The table gives Young's modulus and formation energy for 10 crystals that contain cadmium, calculated with PET-OMat-S+D3(BJ) in UPET 0.3.1.

| crystal | structure | Young's modulus (GPa) | formation energy (eV/atom) |
|---|---|---|---|
| CaCdBr4 | P2/m | 22 | -1.7222 |
| ScZnCdCuS4 | I-4 | 45 | -0.9754 |
| Zn3Cd3Te4S2 | Pm | 47 | -0.4481 |
| RbCdP | P4/nmm | 43 | -0.3411 |
| ZnCdCu4Si2Se8 | Pm | 71 | -0.3386 |
| MgCdGe2P4 | I-4 | 88 | -0.1912 |
| MgCdSn2P4 | I-4 | 74 | -0.1895 |
| CdP2 | I4_122 | 63 | -0.0725 |
| Cd2GeSnP4 | P1 | 75 | -0.0288 |
| MgCdPb2P4 | I-4 | 55 | 0.0506 |

MgCdPb2P4 has the highest formation energy in the table, at 0.0506 eV/atom, and CaCdBr4 the lowest, at -1.7222 eV/atom. A higher Young's modulus tends to go with a higher formation energy, though not in every case. MgCdGe2P4 and MgCdPb2P4 are an exception. The Young's modulus of MgCdGe2P4, 88 GPa, exceeds that of MgCdPb2P4, 55 GPa, yet the formation energy of MgCdGe2P4 is lower: -0.1912 eV/atom against 0.0506 eV/atom.